The table lists the Poisson's ratio and mean nearest-neighbour distance of 9 crystals that contain zirconium, calculated with MACE-MPA-0+D3(BJ) in MACE. The mean atomic mass requires no calculation, since the formula alone fixes it.

```
crystal,structure,mean atomic mass (u),Poisson's ratio,mean nearest-neighbour distance (Å)
ZrTiCl8,P-1,42,0.28,2.328
ZrHfGe2O8,I-4,45,0.31,1.849
Zr5HfN6O3,Cm,51,0.34,2.135
ZrTiSn2S8,P2,53,0.28,2.495
ZrHfCl8,P-1,55,0.27,2.389
Ba2Zr3HfSn2O12,Cm,58,0.30,2.173
ZrBrN,Pmmn,62,0.24,2.357
ZrHf3O8,P1,63,0.30,2.078
ZrTiNi2Ge2,P-4m2,67,0.29,2.458
```

Crystals with a higher Poisson's ratio tend to have a smaller mean nearest-neighbour distance. The trend does not hold for ZrTiSn2S8 relative to ZrBrN. The Poisson's ratio is higher for ZrTiSn2S8 (0.28) than for ZrBrN (0.24), while the mean nearest-neighbour distance is larger for ZrTiSn2S8 (2.495 Å) than for ZrBrN (2.357 Å). The Poisson's ratio ranges from 0.24 for ZrBrN to 0.34 for Zr5HfN6O3.